Band gaps of crystals that contain oxygen from calculation

We calculated the band gaps of 9 crystals that contain oxygen with LDA, using Elk 10.4.9, and collect the results in the table below. The geometries underlying these results were relaxed with PBE in a preceding step. The mean atomic mass is determined by the composition and is therefore not an outcome of the calculations.

```
crystal,structure,band gap (eV),mean atomic mass (u)
Ca3SiO,Pm-3m,0.00,33
CuO,P4_2/mmc,0.00,40
Cu2O,Pn-3m,0.48,48
LuNbO4,P-4m2,1.37,55
PbTiO3,cubic perovskite,1.59,61
BaTiO3,cubic perovskite,1.68,47
PbTiO3,P4mm,1.87,61
HfTiO4,P-4m2,2.29,48
LaLuO3,P3m1,3.95,72
```

In general, the band gap increases with the mean atomic mass, so that a higher mean atomic mass mostly goes along with a larger band gap. This trend is not without exceptions. PbTiO3 (cubic perovskite) has a higher mean atomic mass than HfTiO4 (61 u against 48 u), yet its band gap is smaller (1.59 eV against 2.29 eV). Another deviation is found when LuNbO4 is compared with BaTiO3. The higher mean atomic mass belongs to LuNbO4 (55 u, compared with 47 u for BaTiO3), but the band gap of LuNbO4, 1.37 eV, is smaller than that of BaTiO3, 1.68 eV.